# Results for crystals of space group P4mm that contain nitrogen: formation energy and lattice parameter a

Runs in the unnamed plane-wave code with PBEsol gave the formation energy and lattice parameter a of the 13 crystals of space group P4mm that contain nitrogen listed in the table.

| crystal | formation energy (eV/atom) | a (Å) |
|---|---|---|
| Th2BrN2Cl | -2.15 | 4.05 |
| ZrHfTi2N4 | -1.87 | 3.11 |
| Ti3NbCN3 | -1.52 | 3.03 |
| Zr2Nb2CN3 | -1.40 | 3.17 |
| Hf2Nb2CN3 | -1.39 | 3.15 |
| Ti3SiCN3 | -1.24 | 2.96 |
| Hf2CrWN2 | -1.21 | 3.13 |
| Ta2CrWN2 | -0.88 | 3.03 |
| V2CrWN2 | -0.81 | 2.88 |
| Zr2Nb2CN | -0.71 | 3.12 |
| Zr2TaWN2 | -0.57 | 3.02 |
| TaWMo2N2 | -0.57 | 3.04 |
| Cd2Co3Ni3N2 | -0.10 | 3.79 |

At the top of the range for lattice parameter a stood Th2BrN2Cl with 4.05 Å, and at the bottom stood V2CrWN2 with 2.88 Å. Across these crystals, the lattice parameter a showed no clear dependence on the formation energy. These calculations did not show whether all of these crystals can be made. Some of them exist only on paper.